### Calculated elastic constant C11, Poisson's ratio and estimated Vickers hardness of crystals of three elements

The table reports elastic constant C11, Poisson's ratio and estimated Vickers hardness for 6 crystals of three elements. These values were not measured but calculated, with PET-OMat-S in UPET.

| crystal | C11 (GPa) | Poisson's ratio | estimated Vickers hardness (GPa) |
|---|---|---|---|
| GaInSb2 (P3m1) | 68.4 | 0.273 | 3.2 |
| In6Sb5N (P-4m2) | 69.8 | 0.308 | 2.8 |
| GeSn2C (P6_3mc) | 93.1 | 0.298 | 4.4 |
| In5As2P3 (R3m) | 97.9 | 0.269 | 4.4 |
| GaInP2 (P3m1) | 116.8 | 0.261 | 5.6 |
| GaAl3N4 (P-43m) | 282.0 | 0.235 | 18.0 |

- Values of the Poisson's ratio range from 0.235 for GaAl3N4 to 0.308 for In6Sb5N.
- An inverse relation between estimated Vickers hardness and Poisson's ratio is seen: the crystals with a higher estimated Vickers hardness mostly show a lower Poisson's ratio.
- Counter to the trend, GeSn2C shows a Poisson's ratio of 0.298, which is higher than the 0.273 found for GaInSb2, even though GeSn2C has the higher estimated Vickers hardness (4.4 GPa against 3.2 GPa).